### Maximum gap near the Fermi level and maximum atomic spin moment computed for point defects in crystals that contain oxygen

The table below lists the maximum gap near the Fermi level and maximum atomic spin moment of 8 point defects in crystals that contain oxygen, all calculated with PBE+D3(BJ) in CP2K. We took structures that had already been relaxed with r2SCAN.

```
crystal  crystal structure                            defect  max. gap near the Fermi level (eV)  max. spin moment of an atom (μB)
NaTlO2                R-3m      Na vacancy, cell of 27 atoms                                0.76                              0.10
LuAl3O6                 R3        Hg-doped, cell of 40 atoms                                3.62                              0.14
ZnSiO3                 R32      Zn vacancy, cell of 39 atoms                                3.25                              0.26
GeBi2O5             Cmc2_1  F interstitial, cell of 33 atoms                                2.24                              0.30
MgZnO2                P3m1        Cu-doped, cell of 48 atoms                                0.69                              0.60
AlInO3            P6_3/mmc         N-doped, cell of 30 atoms                                1.95                              0.61
NaMgBO3               C2/c                          16.7% Ge                                2.10                              0.63
SiO2                    C2  H interstitial, cell of 25 atoms                                5.31                              0.97
```

Within this table, the maximum gap near the Fermi level and the maximum atomic spin moment show no clear relation to each other. The largest maximum atomic spin moment in the table belongs to the H interstitial in SiO2, at 0.97 μB, while the Na vacancy in NaTlO2 has the smallest, at 0.10 μB.